## Sheets that contain selenium: calculated mean nearest-neighbour distance and work function

Using PBE in VASP 6.6.1, we calculated the mean nearest-neighbour distance and work function of 18 sheets that contain selenium, which the table below summarizes.

```
crystal       mean nearest-neighbour distance (Å)  work function (eV)
HfGe3Se6S2                                 2.5612                 5.8
TaBiSe4                                    2.6395                 5.5
Zr2VSe2S4                                  2.4969                 5.8
WTeSe                                      2.6114                 4.5
ZrHfTaSe6                                  2.6394                 5.0
VPtSe2S2                                   2.4415                 5.5
ZrTiTe2Se2                                 2.6835                 5.0
Ge2SnTeSe3S2                               2.5715                 5.5
TiMoSe4                                    2.5490                 5.6
VSeS                                       2.3863                 5.2
Ge2Se3S                                    2.5027                 5.6
Ti2WSn2Se10                                2.5786                 5.4
TaFeSe4                                    2.4575                 4.7
MoSeS                                      2.4588                 5.3
ReSnSe2S2                                  2.4785                 5.3
Ta3Se4S2                                   2.5329                 4.8
ZrMoSe4                                    2.5964                 5.6
ReMoSe2S2                                  2.4378                 4.3
```

ZrTiTe2Se2 has the largest mean nearest-neighbour distance in the table, and VSeS has the smallest mean nearest-neighbour distance. Across these crystals, the mean nearest-neighbour distance does not follow the work function in any clear way.